Below are ionisation energy and minimum direct gap for 7 films that contain sodium. All numbers come from our own PBE0@PBE calculations in GPAW 26.7.0. The structures come from an earlier relaxation with PBE, a different method from the one used here.

```json
[
  {"crystal": "NaHClF(11-20)", "crystal structure": "R3m", "film": "10.2 Å", "ionisation energy (eV)": 8.42, "minimum direct gap (eV)": 6.9},
  {"crystal": "NaCl(110)", "crystal structure": "rock salt", "film": "18.1 Å", "ionisation energy (eV)": 7.71, "minimum direct gap (eV)": 6.4},
  {"crystal": "NaYS2(11-20)", "crystal structure": "R-3m", "film": "4.0 Å", "ionisation energy (eV)": 6.74, "minimum direct gap (eV)": 4.9},
  {"crystal": "Na4ZrCO6(100)", "crystal structure": "C2", "film": "4.7 Å", "ionisation energy (eV)": 5.78, "minimum direct gap (eV)": 4.9},
  {"crystal": "NaH(110)", "crystal structure": "rock salt", "film": "3.4 Å", "ionisation energy (eV)": 5.39, "minimum direct gap (eV)": 4.9},
  {"crystal": "NaLaSeO(11-20)", "crystal structure": "R3m", "film": "16.0 Å", "ionisation energy (eV)": 4.92, "minimum direct gap (eV)": 3.2},
  {"crystal": "Na3PSe4(001)", "crystal structure": "P-42_1c", "film": "11.2 Å", "ionisation energy (eV)": 6.49, "minimum direct gap (eV)": 3.2}
]
```

The ionisation energy is highest for NaHClF(11-20) (8.42 eV) and lowest for NaLaSeO(11-20) (4.92 eV). The ionisation energy and the minimum direct gap tend to rise together here: a higher ionisation energy usually comes with a larger minimum direct gap. Not every pair follows the pattern. For Na3PSe4(001) and NaH(110), the ionisation energies are 6.49 eV and 5.39 eV, so Na3PSe4(001) has the higher ionisation energy, yet the minimum direct gaps are 3.2 eV and 4.9 eV, and the minimum direct gap of Na3PSe4(001) is the smaller one.